We look at 9 crystals that contain ruthenium. The table gives their degrees of spin polarisation near the Fermi level. The values were calculated in VASP with r2SCAN. The structures used here come from an earlier relaxation with PBE. Note the mean atomic mass column. It is taken from the formula, not from the calculations. These calculations do not show whether all of these crystals can be made. Some exist only on paper.

```
crystal,degree of spin polarisation (%),mean atomic mass (u)
Al2RuBiO6 (R3),99.99,46.00
La2VRuO6 (P4/mmm),46.82,52.58
Sr2HfRuO6 (C2/m),100.00,55.08
Ba2TaRuO6 (P4/mmm),76.78,65.27
AgRu (WC type),25.44,104.47
Sr2ZrRuO6 (I4/m),100.00,46.35
Al2CoCuRu2 (Cmmm),30.80,63.10
CoNiRu2 (Pmmm),9.28,79.94
CoNiRu (P3m1),17.81,72.90
```

As a rule, the mean atomic mass is lower in the crystals whose degree of spin polarisation near the Fermi level is higher. The rule is not strict. Not every pair follows the trend. Take Sr2HfRuO6 and Al2RuBiO6, with a degree of spin polarisation near the Fermi level of 100.00 % and 99.99 %. The mean atomic mass values are 55.08 u and 46.00 u. So the mean atomic mass of Sr2HfRuO6 is higher, against the trend. The mean degree of spin polarisation near the Fermi level is 84.72 % for the 5 crystals that contain oxygen. For the others it is 20.83 %.